This section reports the band gaps of 8 crystals of space group P3. The values were computed at the LDA level using GPAW 26.7.0. Structural relaxation preceded these calculations and was done with r2SCAN. The mean atomic mass requires no calculation of the crystal. It is fixed by the composition.

| crystal | band gap (eV) | mean atomic mass (u) |
|---|---|---|
| Ti2GeSnO8 | 3.5 | 34.59 |
| Si2GeSnO8 | 3.3 | 31.29 |
| ScGaIn4N6 | 0.9 | 54.83 |
| YGaIn4N6 | 0.7 | 58.50 |
| AlGaIn4N6 | 0.5 | 53.34 |
| GaIn4BN6 | 0.3 | 51.99 |
| Ge3C2S2 | 0.0 | 43.72 |
| WSi2GeO8 | 0.0 | 36.72 |

Averaged over the 3 crystals that contain oxygen, the band gap is 2.3 eV. The remaining crystals average 0.5 eV. Knowing the band gap of a crystal in this table says little about its mean atomic mass.